## Results for maximum gap near the Fermi level and maximum atomic spin moment of point defects in crystals that contain indium

The maximum gap near the Fermi level and maximum atomic spin moment of 11 point defects in crystals that contain indium were calculated with PBEsol by means of the unnamed code. The values are reported in the table below.

| crystal | crystal structure | defect | max. gap near the Fermi level (eV) | max. spin moment of an atom (μB) |
|---|---|---|---|---|
| In2CdO4 | spinel | 6.25% Mg | 1.02 | 0.063 |
| InCuO2 | R-3m | P-doped, cell of 28 atoms | 0.51 | 0.103 |
| ScAlIn2O6 | R3 | Zn-doped, cell of 40 atoms | 2.51 | 0.113 |
| InBiC3N6 | R3c | Sn-doped, cell of 44 atoms | 1.32 | 0.158 |
| Sc3Al2InN6 | P3m1 | Sc vacancy (site 3 of 3), cell of 47 atoms | 0.65 | 0.202 |
| ScInSi2O7 | C2 | Sb-doped, cell of 33 atoms | 1.99 | 0.203 |
| InGaZnO4 | R3m | Ga vacancy, cell of 27 atoms | 1.38 | 0.379 |
| MgGaInO4 | R3m | Mg vacancy, cell of 27 atoms | 1.71 | 0.379 |
| Ba2In2O5 | Ima2 | P-doped, cell of 36 atoms | 0.25 | 0.418 |
| YAl2InN4 | P-42m | 12.5% C | 0.66 | 0.437 |
| In2O3 | R-3c | 6.25% Cu | 0.72 | 0.895 |

Among the crystals listed, In2O3 with 6.25% Cu has the largest maximum atomic spin moment, at 0.895 μB, whereas the smallest maximum atomic spin moment, 0.063 μB, belongs to In2CdO4 with 6.25% Mg. The values of the maximum gap near the Fermi level are scattered without apparent order when they are set against the maximum atomic spin moment. The comparison of the Sc vacancy in Sc3Al2InN6 with Sb-doped ScInSi2O7 is instructive. With a maximum atomic spin moment of 0.202 μB and 0.203 μB, respectively, the two are almost alike in this respect, but their maximum gaps near the Fermi level of 0.65 eV and 1.99 eV are clearly distinct.